## Table of elastic constant C33, elastic constant C12 and density for crystals of space group I4/mmm that contain sulfur

Listed here are 7 crystals of space group I4/mmm that contain sulfur and their elastic constant C33, elastic constant C12 and density, each value calculated by the unnamed code with PBEsol.

```
crystal  C33 (GPa)  C12 (GPa)  density (g/cm³)
CaCu2S2      155.9         39             4.76
Pb3SeS2      143.8         60             7.95
SrCu2S2      137.8         33             5.40
Pb3Te2S      127.0         50             8.13
BaCu2S2      126.2         32             5.97
Cu2PbS2      123.0         52             7.67
RbS2          50.1         22             2.85
```

Density is highest for Pb3Te2S (8.13 g/cm³) and lowest for RbS2 (2.85 g/cm³). Density tends to be higher where elastic constant C12 is higher. CaCu2S2 and BaCu2S2 go against this: CaCu2S2 has the higher elastic constant C12 (39 GPa against 32 GPa) but the lower density (4.76 g/cm³ against 5.97 g/cm³).